The table lists the band gaps of 9 crystals that contain titanium, calculated with LAK in VASP 6.6.1. The crystal structures had been relaxed beforehand with LDA. The column of mean atomic mass follows from the chemical formula and was not calculated.

| crystal | mean atomic mass (u) | band gap (eV) |
|---|---|---|
| SrSc2TiO6 (R3) | 32 | 4.12 |
| Sr2TiSnO6 (P4/mmm) | 44 | 2.63 |
| SrCaTi2O6 (P4/mmm) | 32 | 2.61 |
| Ca2TiSnO6 (P4/mmm) | 34 | 2.54 |
| Ba2TiSnO6 (P4/mmm) | 54 | 2.51 |
| TiAlCN (P4/mmm) | 25 | 0.00 |
| TiNbSi4 (C2/m) | 42 | 0.00 |
| Sr2TiNbO6 (P4/mmm) | 41 | 0.00 |
| ZrTiTa2Si4 (Pmm2) | 77 | 0.00 |

No tendency connects the mean atomic mass with the band gap among these crystals. The series Ca2TiSnO6 2.54 eV, Sr2TiSnO6 2.63 eV, Ba2TiSnO6 2.51 eV replaces one element by the next one down its group, yet the band gap rises at some steps and falls at others.